### Calculated volume per atom and minimum direct gap of crystals that contain tungsten

For 11 crystals that contain tungsten, volume per atom and minimum direct gap were calculated with VASP at the rev-vdW-DF2 level, and the results are collected below.

| crystal | structure | volume per atom (Å³) | minimum direct gap (eV) |
|---|---|---|---|
| WTeSe | Pnnm | 23.10 | 0.90 |
| W4Te7Se | Cm | 24.89 | 0.92 |
| WMoS4 | Pmma | 17.92 | 1.47 |
| W2Mo2TeSe7 | Pm | 21.24 | 1.20 |
| W3MoTe2Se6 | P-6m2 | 21.71 | 0.57 |
| WO2F2 | Pmc2_1 | 19.52 | 3.02 |
| W4TeSe3S4 | Pm | 19.86 | 1.14 |
| W2Mo2Te7S | Pm | 24.58 | 0.78 |
| WSe2 | R3m | 20.66 | 1.61 |
| W3TeSe2S3 | Cm | 20.09 | 1.15 |
| WSiGeO6 | P2 | 16.88 | 2.82 |

Ranked by volume per atom, W4Te7Se stands at the top with 24.89 Å³ and WSiGeO6 at the bottom with 16.88 Å³. Where the volume per atom is larger, the minimum direct gap is usually smaller. The trend does not hold for W4Te7Se and W3MoTe2Se6. Although W4Te7Se has the larger volume per atom (24.89 Å³ against 21.71 Å³), its minimum direct gap is larger: 0.92 eV against 0.57 eV. Of the crystals listed, 7 contain tellurium. Their mean volume per atom is 22.21 Å³, while the remaining ones average 18.75 Å³.